## Point defects in crystals that contain tellurium: gap between filled and empty levels and defect formation energy

Here you find calculated gap between filled and empty levels and defect formation energy for 8 point defects in crystals that contain tellurium. The method is PBE, and the program is Quantum ESPRESSO.

```
crystal     crystal structure                                                              defect  gap between filled and empty levels (eV)  defect formation energy (eV)
BiSbTe3                     –  Bi-on-Te antisite (next to 1 Bi and 2 Sb), sheet, cell of 20 atoms                                       0.0                          0.97
MoTeS                       –                                  S vacancy, sheet, cell of 35 atoms                                       0.5                          3.14
Pd2TeSe3                 P2_1                         Pd vacancy (next to 4 Se), cell of 23 atoms                                       0.0                          1.85
ZnCd4TeSe4                R3m                          Se vacancy (site 4 of 4), cell of 29 atoms                                       0.3                          2.78
Bi3SbTe6                    –            Sb-on-Bi antisite (site 2 of 3), sheet, cell of 20 atoms                                       0.8                          0.28
HgCdTe2                 P-4m2                                 Te-on-Hg antisite, cell of 32 atoms                                       0.2                          1.42
Mg2ZnCdTe4               P3m1                                        Cd vacancy, cell of 31 atoms                                       0.0                          2.62
GeSb2Te4                    –  Sb-on-Te antisite (next to 3 Ge and 3 Sb), sheet, cell of 28 atoms                                       0.0                          0.49
```

Plot defect formation energy against gap between filled and empty levels for these crystals. The points show no clear pattern. Of the crystals listed, 3 contain antimony. Their defect formation energy averages 0.58 eV, against 2.36 eV for the others. The defects are neutral. Their energies are for atoms exchanged with the pure elements.